### Films that contain indium: ionisation energy, minimum direct gap and electron affinity

The 9 films that contain indium in this table are compared by ionisation energy, minimum direct gap and electron affinity. The calculations used vdW-DF-C09 and were run in SIESTA 5.4.2. Structural relaxation preceded the calculations and was done with PBEsol.

| crystal | crystal structure | film | ionisation energy (eV) | minimum direct gap (eV) | electron affinity (eV) |
|---|---|---|---|---|---|
| Sc3In2N5(110) | I4/mmm | 9.1 Å | 4.11 | 0.782 | 3.33 |
| AlInCu2O4(010) | C2/m | 7.6 Å | 4.80 | 0.335 | 4.47 |
| GaIn2AsP2(010) | Imm2 | 6.1 Å | 4.82 | 0.898 | 4.39 |
| GaIn2As3(010) | Cc | 19.0 Å | 4.88 | 0.522 | 4.36 |
| InBAsP(11-20) | P3m1 | 7.4 Å | 4.91 | 1.135 | 4.13 |
| RbInS2(110) | I-42d | 10.4 Å | 4.97 | 2.147 | 2.84 |
| GaInSbN(11-20) | R3m | 3.9 Å | 4.99 | 1.714 | 3.43 |
| GaInO3(0001) | R-3 | 4.7 Å | 5.38 | 1.424 | 4.03 |
| In2O3(100) | Pbcn | 11.9 Å | 5.95 | 0.989 | 4.96 |

RbInS2(110) has the largest minimum direct gap in the table (2.147 eV). The smallest minimum direct gap is found for AlInCu2O4(010) (0.335 eV). Sorted by minimum direct gap, the crystals fall roughly into the same order by ionisation energy. A larger minimum direct gap usually comes with a higher ionisation energy. The tendency does not hold for RbInS2(110) and In2O3(100). The minimum direct gap of RbInS2(110), 2.147 eV, is larger than that of In2O3(100), 0.989 eV, but its ionisation energy, 4.97 eV, is lower than the 5.95 eV of In2O3(100).